The table below lists the minimum direct gaps of 7 crystals of space group Pm, calculated with HSE06@PBE in GPAW. Before these calculations, all structures were relaxed with PBE. The mean atomic mass in the table is not a calculated result but follows directly from the chemical formula.

\begin{tabular}{lrr}
\hline
crystal & mean atomic mass (u) & minimum direct gap (eV) \\
\hline
Ge3PbTe2SeS & 98.92 & 0.8 \\
Al4In4SbAs7 & 75.84 & 0.9 \\
ZrHf2N4 & 72.03 & 3.6 \\
ZnSnO2 & 54.02 & 2.1 \\
ZrMoO5 & 38.17 & 2.9 \\
Ga3AlN4 & 36.52 & 3.5 \\
GaAlN2 & 31.18 & 4.1 \\
\hline
\end{tabular}

The largest minimum direct gap in the table belongs to GaAlN2 (4.1 eV), the smallest to Ge3PbTe2SeS (0.8 eV). Crystals with a larger minimum direct gap tend to have a lower mean atomic mass. The comparison of ZrHf2N4 with ZrMoO5 departs from the trend: the minimum direct gap is 3.6 eV for ZrHf2N4 and 2.9 eV for ZrMoO5, but the mean atomic mass is 72.03 u and 38.17 u, so ZrHf2N4 has the higher value. A mean minimum direct gap of 3.7 eV is found for the 3 crystals that contain nitrogen, compared with 1.7 eV for the rest.